## Computed minimum direct gap and formation energy of selected crystals of four elements

This table lists the minimum direct gap and formation energy of 15 crystals of four elements, calculated with r2SCAN in the unnamed code.

```
crystal	minimum direct gap (eV)	formation energy (eV/atom)
Cd6TeSeS4 (P3m1)	0.222	-0.7439
Cu2HgGeS4 (I-42m)	0.309	-0.3977
BeAu2SnS4 (I-4)	0.336	-0.3798
SrCdSn2P4 (I-4)	0.634	-0.3224
Ba2SiGeO6 (Fm-3m)	0.821	-2.5221
ZnHgPbTe3 (Imm2)	1.141	-0.2947
Y2Sc3AlN6 (C2/m)	1.462	-1.8493
Sc4GaInN6 (Pm)	1.473	-1.4317
Sr2Ca2As2O (Imm2)	1.573	-1.8847
MgPb2TeSe2 (Immm)	1.657	-0.7931
CaTi2PbO6 (I-42m)	2.182	-2.9636
TaNbSb2O10 (Pm)	2.747	-2.1640
AlGa4BN6 (P3m1)	2.887	-0.7249
Ba3Zr2TiO9 (P-3m1)	3.205	-3.5341
BaSc2ZrO6 (R32)	3.627	-3.4738
```

Of the crystals listed, BaSc2ZrO6 has the largest minimum direct gap (3.627 eV) and Cd6TeSeS4 the smallest (0.222 eV). As a tendency, the formation energy is lower for crystals whose minimum direct gap is larger. The tendency does not hold for AlGa4BN6 and Ba2SiGeO6. Although the minimum direct gap of AlGa4BN6 is larger (2.887 eV compared with 0.821 eV), its formation energy, −0.7249 eV/atom, is higher than that of Ba2SiGeO6, −2.5221 eV/atom. Averaged over the 3 crystals that contain sulfur, the minimum direct gap is 0.289 eV, while the remaining crystals average 1.951 eV.